This section collects formation energy, volume per atom and effective electron mass for 13 crystals of three elements. The values are results of r2SCAN calculations carried out with VASP.

```
crystal	formation energy (eV/atom)	volume per atom (Å³)	electron mass (mₑ)
CsBaBr3 (Pnma)	-2.45	41.776	0.4
Cs3MgBr5 (I4/mcm)	-2.07	40.468	0.4
WSnO4 (P2_13)	-1.99	16.518	4.3
GeSnO4 (P-6m2)	-1.50	24.550	0.3
Zn3SeS2 (Cm)	-0.93	20.596	0.2
Zn4CdS5 (R3m)	-0.92	20.638	0.2
MnCdSe2 (Cm)	-0.84	27.009	0.2
Cu2PbO2 (I4_1/amd)	-0.73	15.012	0.4
Cd3PbS4 (R3m)	-0.69	27.630	0.3
Tl2TeI6 (Fm-3m)	-0.55	42.758	0.3
Ga2AsP (R3m)	-0.48	21.474	0.1
HfSn5N8 (I-4)	-0.13	15.135	0.1
Rb2PdC2 (P-3m1)	-0.10	26.509	0.4
```

At the upper end of the volume per atom column stands Tl2TeI6 with 42.758 Å³. At the lower end stands Cu2PbO2 with 15.012 Å³. The effective electron mass does not follow the volume per atom in any evident way for this set of crystals. Crystals that contain oxygen, of which there are 3, show a mean volume per atom of 18.693 Å³, while the other crystals average 28.399 Å³.